Calculated transverse speed of sound, Young's modulus, formation energy and mean nearest-neighbour distance of crystals that contain gold

The following table gives the transverse speed of sound, Young's modulus, formation energy and mean nearest-neighbour distance of 10 crystals that contain gold, as calculated with PBE in VASP 6.6.1.

| crystal | structure | transverse speed of sound (km/s) | Young's modulus (GPa) | formation energy (eV/atom) | mean nearest-neighbour distance (Å) |
|---|---|---|---|---|---|
| GaAuO2 | P6_3/mmc | 2.3 | 145.4 | -1.1605 | 2.0474 |
| Fe2CoAu | Pmmm | 2.1 | 135.6 | 0.0850 | 2.4803 |
| Cu3Au | Cu3Au type | 2.0 | 123.6 | -0.0448 | 2.6738 |
| CuAu | P4/mmm | 1.6 | 98.7 | -0.0583 | 2.7400 |
| Na4Au2SbAs | Amm2 | 1.5 | 35.1 | -0.4783 | 2.8345 |
| AgAu | R-3m | 1.3 | 70.7 | -0.0452 | 2.9234 |
| ZnAlAu | half-Heusler | 1.3 | 42.7 | -0.2863 | 2.6318 |
| K4AgAuBi2 | C2/m | 1.2 | 19.0 | -0.3916 | 3.2223 |
| NaAuHg | P-6m2 | 1.0 | 25.7 | -0.2501 | 2.9867 |
| CsAu3Se2 | P-3m1 | 0.6 | 7.4 | -0.4976 | 2.7109 |

In most cases, a higher Young's modulus was accompanied by a higher transverse speed of sound. An exception to this tendency was AgAu: its Young's modulus was higher than that of Na4Au2SbAs (70.7 GPa against 35.1 GPa), yet its transverse speed of sound was lower (1.3 km/s against 1.5 km/s). The highest transverse speed of sound in the table was found for GaAuO2 (2.3 km/s), the lowest for CsAu3Se2 (0.6 km/s).